Computed density and volume per atom for crystals of three elements

I've put the density and volume per atom of 9 crystals of three elements into the table below. The figures come from MACE-MPA-0 calculations run in MACE 0.3.16. I worked out the mean atomic mass from each formula, so it isn't a product of the calculations.

```
crystal	density (g/cm³)	volume per atom (Å³)	mean atomic mass (u)
Na2SiO3 (Cmc2_1)	2.529	13.4	20.3
HfFeH2 (Cmmm)	11.218	8.7	59.1
FeNi2S4 (spinel)	4.864	14.7	43.1
WMoSi4 (P4/mmm)	8.022	13.5	65.4
CuRh2S4 (spinel)	5.456	17.3	56.8
HfCdO3 (I4/mcm)	8.639	13.0	67.8
Al2SbAs (Cm)	3.955	26.3	62.7
BaSb2O6 (P-31m)	5.351	16.4	53.0
Si3SnO8 (Fmm2)	2.266	20.2	27.6
```

In most cases a higher mean atomic mass goes with a higher density, although there are exceptions. Take WMoSi4 and HfFeH2, which do not fit: the mean atomic mass of WMoSi4 is higher (65.4 u, against 59.1 u for HfFeH2), whilst its density is lower (8.022 g/cm³, against 11.218 g/cm³).

The lower density of WMoSi4 despite its heavier atoms comes down to volume. Each atom occupies 13.5 Å³, while in HfFeH2 the figure is 8.7 Å³. HfFeH2 has the highest density in the table, at 11.218 g/cm³, and Si3SnO8 the lowest, at 2.266 g/cm³.